This table gives calculated maximum gap near the Fermi level and maximum shift of a host atom for 8 point defects in crystals that contain arsenic. The calculations used r2SCAN and were run in GPAW.

| crystal | crystal structure | defect | max. gap near the Fermi level (eV) | max. shift of a host atom (Å) |
|---|---|---|---|---|
| GaInAs2 | R3m | As-on-Ga antisite, cell of 28 atoms | 0.7 | 0.2 |
| Ga2BAs3 | P3m1 | B interstitial, cell of 25 atoms | 0.5 | 0.7 |
| Ga5InAs6 | P3m1 | Li interstitial, cell of 37 atoms | 0.6 | 0.1 |
| B3AsP2 | I-4m2 | B vacancy (next to 2 As and 2 P), cell of 29 atoms | 0.6 | 0.2 |
| Al2GaAs3 | P3m1 | As-on-Ga antisite, cell of 24 atoms | 0.2 | 0.2 |
| Sr3AsBr3 | Pm-3m | As vacancy, cell of 27 atoms | 1.0 | 0.1 |
| Al6SbAs4P | C222 | Al vacancy (next to 4 As), cell of 23 atoms | 1.2 | 0.1 |
| Al3AsP2 | Imm2 | Al vacancy (next to 2 As and 2 P), cell of 29 atoms | 1.4 | 0.3 |

Knowing the maximum gap near the Fermi level of a crystal in this table gives little indication of its maximum shift of a host atom. Values of the maximum gap near the Fermi level extend from 1.4 eV in the case of the Al vacancy in Al3AsP2 to 0.2 eV in the case of the As-on-Ga antisite in Al2GaAs3.